The table below lists the density of states near the Fermi level and work function of 15 films with (001) faces. All values were calculated with RPBE in SIESTA. All structures had been relaxed beforehand, using PBEsol.

```
crystal        crystal structure                     film  DOS within 0.2 eV of the Fermi level (states/eV per atom)  work function (eV)
PtGe2(001)                  Pnnm                   11.7 Å                                                       0.47               4.293
W3Si4Ge2(001)                  –  12 Å, Ge at the surface                                                       0.60               4.230
NiSi(001)                   Pnma                   11.0 Å                                                       0.37               4.136
CoCu5(001)                  P2/m                   12.4 Å                                                       0.69               4.682
Ta2NbSi6(001)               C222                   13.1 Å                                                       0.66               3.887
CoIr(001)                   C2/m                    4.3 Å                                                       1.34               4.712
PdPtSiGe(001)             P2_1/m                   18.2 Å                                                       0.28               4.274
WSi2(001)                      –  12 Å, Si at the surface                                                       0.49               4.337
AlCo(001)                      –  12 Å, Al at the surface                                                       0.86               4.127
NiGe(001)                   Pnma                   11.5 Å                                                       0.46               4.058
PtSi(001)                   Pnma                   11.9 Å                                                       0.32               4.553
PtBi2(001)                  Pa-3                   10.1 Å                                                       0.43               3.791
Ta6Mo(001)                  C2/m                    7.2 Å                                                       1.03               3.124
Al4Ni3(001)                 C2/m                   18.6 Å                                                       0.40               4.220
RuO2(001)                   Pa-3                    7.2 Å                                                       0.51               4.747
```

If we compare density of states near the Fermi level and work function, no consistent pattern emerges in this set.